## Computed minimum direct gaps of crystals of space group I4mm

Calculations with r2SCAN, performed in the unnamed code, yield the minimum direct gaps of the 8 crystals of space group I4mm listed below. All calculations use structures relaxed beforehand with PBEsol. Unlike the other columns, the mean atomic mass is obtained from the formula and not from calculation.

```
crystal         minimum direct gap (eV)  mean atomic mass (u)
TaVO5                             0.441                 44.56
WSnO5                             2.835                 54.65
Ba3SrZr2Sn2O12                    3.190                 55.57
TiGeTeO2                          0.763                 56.02
Ba3SrZr2Hf2O12                    3.955                 61.55
HfWO5                             1.973                 63.19
Ba3SrZr2Pb2O12                    1.045                 64.42
Sn2Pb3Te4Se                       0.204                144.84
```

Within this table, the mean atomic mass and the minimum direct gap show no clear relation. The minimum direct gap ranges from 0.204 eV for Sn2Pb3Te4Se to 3.955 eV for Ba3SrZr2Hf2O12.